## Calculated formation energy and band gap of crystals of space group Cm that contain nitrogen

Calculated with PBE in the unnamed plane-wave code, the formation energy and band gap of 12 crystals of space group Cm that contain nitrogen are collected in the table below. The column of mean atomic mass needs no calculation, since it follows from the formula. Usually, PBE gives band gaps that are smaller than those measured.

| crystal | formation energy (eV/atom) | mean atomic mass (u) | band gap (eV) |
|---|---|---|---|
| Al4As2PN | −0.55 | 37.8 | 0.00 |
| AlWN2 | −0.47 | 59.7 | 0.00 |
| Al2BN3 | −1.08 | 17.8 | 4.31 |
| In4As2PN | −0.05 | 81.8 | 0.00 |
| Sc2Ga3InN6 | −0.52 | 41.5 | 1.14 |
| GaInAsN | 0.09 | 68.4 | 0.00 |
| Ti2Nb3MoN6 | −1.10 | 46.2 | 0.00 |
| Ga6SbAs3PN | −0.19 | 67.5 | 0.00 |
| Ca2Mg4As3N | −0.80 | 41.6 | 0.56 |
| Y4AlGaN6 | −1.22 | 44.7 | 1.73 |
| AlWMo2N4 | −0.36 | 57.3 | 0.00 |
| In8AsN7 | 0.17 | 68.2 | 0.00 |

The formation energy and the mean atomic mass tend to rise together: crystals with a higher formation energy mostly show a higher mean atomic mass. The tendency does not hold for Al4As2PN and Ti2Nb3MoN6. Of the two, Al4As2PN has the higher formation energy (−0.55 eV/atom against −1.10 eV/atom), while its mean atomic mass is lower: 37.8 u against 46.2 u.